**A comparison of minimum direct gap, electron affinity and ionisation energy among films with (11-20) faces**

The table below lists the minimum direct gap, electron affinity and ionisation energy of 15 films with (11-20) faces, calculated with HSEsol in the unnamed code. The structures were not relaxed with the method used for these calculations. They come from an earlier relaxation with PBEsol.

```json
[
  {"crystal": "CuScO2(11-20)", "crystal structure": "P6_3/mmc", "film": "6.4 Å", "minimum direct gap (eV)": 3.5, "electron affinity (eV)": 1.5, "ionisation energy (eV)": 5.02},
  {"crystal": "Al2TeC(11-20)", "crystal structure": "R3m", "film": "9.1 Å", "minimum direct gap (eV)": 1.2, "electron affinity (eV)": 3.8, "ionisation energy (eV)": 4.86},
  {"crystal": "Y3AlN4(11-20)", "crystal structure": "R-3m", "film": "6.7 Å", "minimum direct gap (eV)": 1.9, "electron affinity (eV)": 1.6, "ionisation energy (eV)": 3.48},
  {"crystal": "Al3InSb3As(11-20)", "crystal structure": "R3m", "film": "8.7 Å", "minimum direct gap (eV)": 1.0, "electron affinity (eV)": 4.1, "ionisation energy (eV)": 5.03},
  {"crystal": "Mg2Zn2CdS5(11-20)", "crystal structure": "R3m", "film": "5.9 Å", "minimum direct gap (eV)": 3.6, "electron affinity (eV)": 3.1, "ionisation energy (eV)": 6.72},
  {"crystal": "MgZn3O4(11-20)", "crystal structure": "R3m", "film": "4.8 Å", "minimum direct gap (eV)": 3.4, "electron affinity (eV)": 3.3, "ionisation energy (eV)": 6.73},
  {"crystal": "Lu2Tl5Bi3Te10(11-20)", "crystal structure": "–", "film": "11 Å, Lu at the surface", "minimum direct gap (eV)": 1.1, "electron affinity (eV)": 3.9, "ionisation energy (eV)": 4.75},
  {"crystal": "Ga5As3P2(11-20)", "crystal structure": "R3m", "film": "7.9 Å", "minimum direct gap (eV)": 2.2, "electron affinity (eV)": 3.9, "ionisation energy (eV)": 5.55},
  {"crystal": "Ga2In3As2P3(11-20)", "crystal structure": "R3m", "film": "8.2 Å", "minimum direct gap (eV)": 1.9, "electron affinity (eV)": 3.8, "ionisation energy (eV)": 5.54},
  {"crystal": "ScZnAlO4(11-20)", "crystal structure": "R3m", "film": "8.0 Å", "minimum direct gap (eV)": 4.8, "electron affinity (eV)": 2.2, "ionisation energy (eV)": 6.95},
  {"crystal": "GaAlN2(11-20)", "crystal structure": "R3m", "film": "4.7 Å", "minimum direct gap (eV)": 2.6, "electron affinity (eV)": 3.6, "ionisation energy (eV)": 6.15},
  {"crystal": "AlInSbAs(11-20)", "crystal structure": "P3m1", "film": "13.0 Å", "minimum direct gap (eV)": 1.4, "electron affinity (eV)": 3.9, "ionisation energy (eV)": 5.32},
  {"crystal": "Ga4InAs5(11-20)", "crystal structure": "R3m", "film": "8.1 Å", "minimum direct gap (eV)": 1.8, "electron affinity (eV)": 3.8, "ionisation energy (eV)": 5.38},
  {"crystal": "Mg3ZnO4(11-20)", "crystal structure": "R-3m", "film": "7.5 Å", "minimum direct gap (eV)": 2.8, "electron affinity (eV)": 2.7, "ionisation energy (eV)": 5.50},
  {"crystal": "Pb5TeSeS3(11-20)", "crystal structure": "R3m", "film": "8.6 Å", "minimum direct gap (eV)": 1.7, "electron affinity (eV)": 3.3, "ionisation energy (eV)": 5.01}
]
```

The minimum direct gap ranges from 1.0 eV for Al3InSb3As(11-20) to 4.8 eV for ScZnAlO4(11-20). There is a general trend for the minimum direct gap to fall as the electron affinity rises, although it does not hold for every crystal. The trend has exceptions. MgZn3O4(11-20) has a larger electron affinity than Y3AlN4(11-20) (3.3 eV against 1.6 eV), yet its minimum direct gap, 3.4 eV, is larger than that of Y3AlN4(11-20), 1.9 eV.